The elastic constant C44 and Debye temperature of crystals of space group I4/mmm from calculation

The following table gives 9 crystals of space group I4/mmm together with their elastic constant C44 and Debye temperature, as obtained from PBEsol calculations run in the unnamed code.

| crystal | C44 (GPa) | elastic Debye temperature (K) |
|---|---|---|
| Zr2VN3 | 104 | 673.5 |
| Nb2MoCN2 | 103 | 645.4 |
| Nb2Si2C3 | 67 | 625.8 |
| VCo2Si2 | 62 | 528.1 |
| V7Cu | 42 | 401.5 |
| CuPt8 | 107 | 280.4 |
| AgPdSn | 38 | 231.4 |
| SnPb4Se5 | 17 | 212.3 |
| Cd5Te4Se | 18 | 201.5 |

- CuPt8 stands out with the highest elastic constant C44 in the table (107 GPa), while the lowest elastic constant C44 belongs to SnPb4Se5 (17 GPa).
- Crystals with a higher Debye temperature tend to have a higher elastic constant C44 as well, although the trend is not strict.
- Not every pair follows this pattern. Compare Nb2Si2C3 and CuPt8: Nb2Si2C3 has the higher Debye temperature, 625.8 K to 280.4 K, and still its elastic constant C44, 67 GPa, is lower than the 107 GPa of CuPt8.